This entry collects the minimum direct gaps of 17 crystals of two elements. The values are results of HSE06@PBE calculations performed with GPAW 26.7.0. Structural relaxation preceded these calculations and was carried out with PBE. It should be understood that the mean atomic mass follows from the formula and is not a calculated result.

```
crystal           minimum direct gap (eV)  mean atomic mass (u)
Cs2Te (P6_3/mmc)                      2.4                   131
CsH (CsCl type)                       3.7                    67
GeTe (rock salt)                      0.6                   100
GeO2 (Pa-3)                           2.1                    35
Hf3N4 (Fd-3m)                         2.2                    84
MgSe (wurtzite)                       3.4                    52
MgO (wurtzite)                        5.0                    20
Ge3N4 (P31c)                          3.4                    39
MgTe (wurtzite)                       3.1                    76
AlF3 (R-3c)                           9.9                    21
ZnCl2 (rutile)                        4.3                    45
LiCl (wurtzite)                       7.2                    21
AsF3 (Fm-3m)                          4.4                    33
ZrO2 (I4_1/amd)                       6.1                    41
HfS2 (Fd-3m)                          1.6                    81
ZrO2 (P4_2/mnm)                       5.5                    41
MgS (wurtzite)                        4.4                    28
```

As a rule, the minimum direct gap and the mean atomic mass move in opposite directions in this table, although individual crystals may depart from this. Compare CsH and GeO2: the minimum direct gap is larger for CsH (3.7 eV against 2.1 eV), whereas the mean atomic mass of CsH is higher (67 u against 35 u). This does not follow the tendency. Another departure concerns ZrO2 (I4_1/amd) and AsF3. Although ZrO2 (I4_1/amd) possesses the larger minimum direct gap of the two, 6.1 eV as opposed to 4.4 eV, its mean atomic mass of 41 u is higher than that of AsF3, which is 33 u.